Debye temperature, band gap and volume per atom of crystals that contain nickel

The table lists the Debye temperature, band gap and volume per atom of 8 crystals that contain nickel. All values were calculated with r2SCAN+rVV10 in the unnamed code.

```
crystal        structure  elastic Debye temperature (K)  band gap (eV)  volume per atom (Å³)
MnNiO3               R-3                         700.93           1.76                 9.214
AlNi           CsCl type                         547.21           0.00                11.656
ZrNiF6             Fm-3m                         449.88           3.40                15.859
YNiSb       half-Heusler                         357.26           0.40                20.899
Y4Ni3PtSb4         P-43m                         329.69           0.15                21.613
Y2NiPtSb2          P-4m2                         308.62           0.15                22.276
InNi           CsCl type                         302.34           0.00                14.908
Y4NiPt3Sb4         P-43m                         291.49           0.36                22.911
```

MnNiO3 has the highest Debye temperature in the table, at 700.93 K. Y4NiPt3Sb4 has the lowest, at 291.49 K. In most cases, the crystal with the larger volume per atom has the lower Debye temperature. YNiSb and InNi form an exception. YNiSb has the larger volume per atom of the two, with 20.899 Å³ against 14.908 Å³. Its Debye temperature, however, is higher, with 357.26 K against 302.34 K. 4 crystals in the table contain antimony. Their mean Debye temperature is 321.76 K. The mean for the other crystals is 500.09 K.